## Volume per atom, band gap and effective electron mass of crystals that contain fluorine

What follows are the calculated volume per atom, band gap and effective electron mass of 17 crystals that contain fluorine. The method was PBEsol, and the program was VASP.

| crystal | volume per atom (Å³) | band gap (eV) | electron mass (mₑ) |
|---|---|---|---|
| LiCuF2 (P6_3/mmc) | 9.2 | 0.597 | 0.9 |
| NaMgF3 (Pnma) | 11.2 | 6.872 | 0.5 |
| Mg3CdH2F6 (C2/m) | 12.1 | 4.852 | 1.5 |
| LiAg3H4F8 (R-3m) | 12.4 | 1.742 | 0.6 |
| RbKMg2F6 (P4/mmm) | 13.0 | 7.141 | 0.5 |
| ScAuF4 (R-3m) | 13.2 | 0.419 | 0.6 |
| RbZnCO3F (P-6m2) | 13.2 | 0.988 | 0.4 |
| BaMg2F6 (P-3m1) | 13.3 | 5.667 | 0.5 |
| Mg2SnF6 (P-62m) | 13.5 | 3.860 | 0.6 |
| AgSbF4 (Pmn2_1) | 13.7 | 2.258 | 0.6 |
| Ge2OF2 (P4_2/nmc) | 15.1 | 2.717 | 1.2 |
| Sn3PbF8 (Pm-3m) | 16.4 | 3.156 | 0.7 |
| TlAgGeF6 (F-43m) | 16.8 | 2.862 | 0.9 |
| CsKSnF6 (P3m1) | 17.5 | 5.378 | 0.7 |
| Rb2NaBiF6 (P4/mmm) | 19.1 | 3.270 | 0.5 |
| Ba2IBrF2 (P4mm) | 26.8 | 4.177 | 0.5 |
| SrCaI2F2 (R-3m) | 27.9 | 2.889 | 0.8 |

The volume per atom is largest for SrCaI2F2 (27.9 Å³) and smallest for LiCuF2 (9.2 Å³). In this table, the band gap and the volume per atom show no clear relation. A similar band gap does not guarantee a similar volume per atom. TlAgGeF6 and SrCaI2F2 show this, with band gap values of 2.862 eV and 2.889 eV but volume per atom values of 16.8 Å³ and 27.9 Å³.

Band gaps from PBEsol typically fall short of measured values.